Below are PBE values of volume per atom and formation energy for 9 crystals that contain aluminium, obtained with SIESTA 5.4.2. The mean atomic mass requires no calculation beyond the formula.

| crystal | volume per atom (Å³) | mean atomic mass (u) | formation energy (eV/atom) |
|---|---|---|---|
| ScAl2InN4 (I-4m2) | 10.598 | 33.72 | −1.0309 |
| Sc3AlN4 (Pmmm) | 10.868 | 27.23 | −1.8824 |
| ScAl2GaN4 (P-42m) | 11.962 | 28.08 | −1.3231 |
| Al2CuPtRu2 (P4/mmm) | 13.751 | 85.79 | −0.4370 |
| AlAgPt2W12 (P2/m) | 16.048 | 170.69 | 0.1401 |
| Nb3AlCuMo3 (R3) | 16.145 | 82.14 | −0.0299 |
| ZrAl2Cu (P4/nmm) | 16.828 | 52.18 | −0.3275 |
| Al4Pt (Ccce) | 17.885 | 60.60 | −0.3611 |
| AlGa3Sb4 (R3m) | 30.514 | 90.40 | −0.1728 |

AlGa3Sb4 has the largest volume per atom (30.514 Å³), ScAl2InN4 the smallest (10.598 Å³). A higher formation energy tends to go with a larger volume per atom. One departure: AlAgPt2W12 exceeds Al4Pt in formation energy (0.1401 eV/atom against −0.3611 eV/atom), while its volume per atom of 16.048 Å³ is smaller than the 17.885 Å³ of Al4Pt. The 3 crystals that contain scandium have a mean volume per atom of 11.143 Å³, against 18.529 Å³ for the rest.